# Worked example: minimum direct gaps of crystals that contain oxygen

The minimum direct gaps of 10 crystals that contain oxygen appear in the table that follows. They come from calculations with WC, carried out in PySCF. It should be borne in mind that the atomic positions and cell shapes come from a prior relaxation with r2SCAN. The mean atomic mass is not a result of the calculations. It follows directly from the chemical formula.

```
crystal  structure  minimum direct gap (eV)  mean atomic mass (u)
LiO       P6_3/mmc                      2.2                    11
NbBO4     I4_1/amd                      2.7                    28
TiSi3O8       Cmmm                      1.7                    22
BaTiO3        Amm2                      2.7                    47
LuHO2       Pmn2_1                      4.3                    52
GaHO2       Pmn2_1                      3.3                    26
InHO2       Pmn2_1                      1.8                    37
BSbO4     I4_1/amd                      1.5                    33
AlHO2       Pmn2_1                      5.9                    15
Si3GeO8       Cmmm                      3.9                    24
```

The largest minimum direct gap in the table belongs to AlHO2, at 5.9 eV, and the smallest to BSbO4, at 1.5 eV. Knowing the minimum direct gap of a crystal in this table tells us little about its mean atomic mass. The 4 crystals that contain hydrogen have a mean minimum direct gap of 3.8 eV, while the others average 2.5 eV. The series AlHO2 5.9 eV, GaHO2 3.3 eV, InHO2 1.8 eV shows the minimum direct gap falling steadily as one element is replaced by the next one down its group.